Volume per atom, density and formation energy of crystals of space group P6_3/mmc that contain zinc

The table below lists volume per atom, density and formation energy for 9 crystals of space group P6_3/mmc that contain zinc, calculated with PBE in VASP 6.6.1.

| crystal | volume per atom (Å³) | density (g/cm³) | formation energy (eV/atom) |
|---|---|---|---|
| Zn2Al2O5 | 10.6 | 4.626 | −2.23 |
| Zn2In2O5 | 13.5 | 6.030 | −1.44 |
| Sc2Zn2O5 | 12.6 | 4.391 | −2.52 |
| Zn2Ga2O5 | 11.4 | 5.657 | −1.62 |
| TiZnSn | 18.3 | 7.021 | −0.10 |
| ScZnAu | 18.2 | 9.344 | −0.62 |
| ScZn3 | 16.6 | 6.014 | −0.30 |
| TaZn2 | 15.0 | 11.508 | −0.07 |
| MgZn2 | 16.7 | 5.133 | −0.13 |

Of all entries, TiZnSn has the largest volume per atom (18.3 Å³) and Zn2Al2O5 the smallest (10.6 Å³). The data show that a higher formation energy is usually found alongside a larger volume per atom. Compared with TaZn2, ScZnAu has a larger volume per atom, 18.2 Å³ against 15.0 Å³. Its formation energy, however, is lower: −0.62 eV/atom against −0.07 eV/atom. For the 4 entries that contain oxygen, the mean volume per atom comes to 12.0 Å³. The rest of the table averages 17.0 Å³.